**Computed volume per atom, formation energy and band gap for crystals of space group R-3c that contain aluminium**

Each row is one of 7 crystals of space group R-3c that contain aluminium, and the columns give its volume per atom, formation energy and band gap as calculated with LDA using GPAW. Band gaps from LDA usually fall short of measured values.

```
crystal,volume per atom (Å³),formation energy (eV/atom),band gap (eV)
AlBiO3,10.48,-2.4172,2.52
Al2O3,8.41,-3.4008,6.31
YAlO3,9.79,-3.7193,5.13
Al5Mo,14.86,-0.2418,0.00
Al5W,14.85,-0.1566,0.00
NbAl5,15.71,-0.2465,0.00
TiAl5,15.60,-0.2166,0.00
```

Compare the volume per atom and band gap columns: a larger volume per atom tends to go with a smaller band gap. The 3 crystals that contain oxygen have a mean volume per atom of 9.56 Å³, the others one of 15.25 Å³. The volume per atom ranges from 8.41 Å³ for Al2O3 up to 15.71 Å³ for NbAl5.